The table below lists the maximum zone-centre phonon frequency without LO shift, linear thermal expansion coefficient at 300 K and Young's modulus of 9 crystals of space group P-43m that contain nitrogen, which I calculated with PBEsol in VASP 6.6.1. The mean atomic mass is taken from the formula, so it is not a calculated result like the rest of the table.

```
crystal  mean atomic mass (u)  max. phonon at Γ, no LO shift (cm⁻¹)  linear thermal expansion at 300 K (×10⁻⁶/K)  Young's modulus (GPa)
AlB3N4                   14.4                               1018.87                                         2.57                    579
B4AsN3                   20.0                               1138.54                                         3.85                    549
InB3N4                   25.4                                991.78                                         4.72                    383
Al3BN4                   18.5                                759.13                                         3.39                    361
Ga4AsN3                  49.5                                516.85                                         5.89                    185
Al4AsN3                  28.1                                578.12                                         4.41                    179
Al4P3N                   26.9                                517.65                                         3.46                    140
Ga4As3N                  64.7                                434.73                                         6.46                    112
In4AsN3                  72.0                                465.48                                         5.09                     98
```

If we sort the table by linear thermal expansion coefficient at 300 K, AlB3N4 comes at one end with 2.57 ×10⁻⁶/K and Ga4As3N at the other with 6.46 ×10⁻⁶/K. Broadly, I see linear thermal expansion coefficient at 300 K and mean atomic mass rising and falling together here, in the sense that a larger linear thermal expansion coefficient at 300 K tends to come with a higher mean atomic mass. Compare B4AsN3 and Al4P3N. The linear thermal expansion coefficient at 300 K is 3.85 ×10⁻⁶/K for B4AsN3 and 3.46 ×10⁻⁶/K for Al4P3N, the mean atomic mass 20.0 u and 26.9 u. Here the crystal with the larger linear thermal expansion coefficient at 300 K has the lower mean atomic mass, contrary to the trend.